This table contains the band gap and effective electron mass of 6 crystals of space group P-43m. All values were obtained from calculations with PBE in VASP 6.6.1.

| crystal | band gap (eV) | electron mass (mₑ) |
|---|---|---|
| Y2Mg3Bi4 | 0.804 | 0.131 |
| GaB3As4 | 0.466 | 0.262 |
| Y2Mg3As4 | 1.325 | 0.439 |
| Cu3AgBr4 | 0.413 | 0.133 |
| Y2Mg3P4 | 1.429 | 0.448 |
| Y2Mg3Sb4 | 1.073 | 0.433 |

As a general tendency, rather than a rule, the crystals with a larger band gap are also those with a larger effective electron mass. Compared with GaB3As4, Y2Mg3Bi4 has the larger band gap (0.804 eV against 0.466 eV) and nevertheless the smaller effective electron mass (0.131 mₑ against 0.262 mₑ), contrary to the tendency. As one element is replaced by its heavier group neighbours (Y2Mg3P4 0.448 mₑ, Y2Mg3As4 0.439 mₑ, Y2Mg3Sb4 0.433 mₑ, Y2Mg3Bi4 0.131 mₑ), the effective electron mass declines steadily. The largest effective electron mass in the table belongs to Y2Mg3P4, at 0.448 mₑ, while the smallest is that of Y2Mg3Bi4, at 0.131 mₑ.

With PBE, calculated band gaps tend to fall below the measured ones.